Here we turn to 6 crystals that contain barium. Their transverse speed of sound and formation energy, as listed in the table, come from calculations with PBEsol performed in SIESTA 5.4.2.

| crystal | transverse speed of sound (km/s) | formation energy (eV/atom) |
|---|---|---|
| BaWO3 (cubic perovskite) | 3.3 | -2.5858 |
| Ba2ZrPbO6 (Fm-3m) | 3.3 | -2.6849 |
| BaCd2P2 (P-3m1) | 2.5 | -0.6500 |
| BaHg2P2 (P-3m1) | 1.8 | -0.5684 |
| BaPb2P2 (P-3m1) | 1.6 | -0.5261 |
| BaSrPb4 (P2/m) | 1.4 | -0.4903 |

Taken together, the 3 crystals that contain phosphorus reach a mean transverse speed of sound of 2.0 km/s. For the remaining crystals the mean is 2.7 km/s. Broadly speaking, formation energy and transverse speed of sound move in opposite directions: the crystals whose formation energy is higher mostly show a lower transverse speed of sound.